Each of the 9 point defects in crystals that contain manganese in this table comes with its density of states near the Fermi level and maximum atomic spin moment, as calculated with PBE in Quantum ESPRESSO 7.5. The atomic positions and cell shapes come from an earlier relaxation with PBEsol.

```json
[
  {"crystal": "MnB2", "crystal structure": "P6/mmm", "defect": "Mo-doped, cell of 24 atoms", "DOS within 0.4 eV of the Fermi level (states/eV per atom)": 0.317, "max. spin moment of an atom (μB)": 2.3},
  {"crystal": "MnCo6Pt", "crystal structure": "P4/mmm", "defect": "16.7% Zn", "DOS within 0.4 eV of the Fermi level (states/eV per atom)": 1.126, "max. spin moment of an atom (μB)": 2.9},
  {"crystal": "MnFeNi5Pt", "crystal structure": "P4/mmm", "defect": "20% Li", "DOS within 0.4 eV of the Fermi level (states/eV per atom)": 0.716, "max. spin moment of an atom (μB)": 3.3},
  {"crystal": "MnPtSb", "crystal structure": "half-Heusler", "defect": "25% Zn", "DOS within 0.4 eV of the Fermi level (states/eV per atom)": 0.319, "max. spin moment of an atom (μB)": 4.0},
  {"crystal": "MnAlGe", "crystal structure": "P4/nmm", "defect": "25% Co", "DOS within 0.4 eV of the Fermi level (states/eV per atom)": 0.481, "max. spin moment of an atom (μB)": 1.7},
  {"crystal": "CsMn2P2", "crystal structure": "I4/mmm", "defect": "25% As", "DOS within 0.4 eV of the Fermi level (states/eV per atom)": 0.634, "max. spin moment of an atom (μB)": 1.8},
  {"crystal": "MnNiP", "crystal structure": "P-62m", "defect": "16.7% Se", "DOS within 0.4 eV of the Fermi level (states/eV per atom)": 0.678, "max. spin moment of an atom (μB)": 2.2},
  {"crystal": "MnAl4Ni3", "crystal structure": "P4/mmm", "defect": "25% Ge", "DOS within 0.4 eV of the Fermi level (states/eV per atom)": 0.490, "max. spin moment of an atom (μB)": 2.0},
  {"crystal": "Ba2MnFeO6", "crystal structure": "P4/mmm", "defect": "16.7% F", "DOS within 0.4 eV of the Fermi level (states/eV per atom)": 0.244, "max. spin moment of an atom (μB)": 3.0}
]
```

Of all the crystals here, MnPtSb with 25% Zn has the largest maximum atomic spin moment (4.0 μB) and MnAlGe with 25% Co the smallest (1.7 μB). In this table, maximum atomic spin moment and density of states near the Fermi level show no clear connection. The 3 crystals that contain platinum have a mean maximum atomic spin moment of 3.4 μB, compared with 2.2 μB for the rest.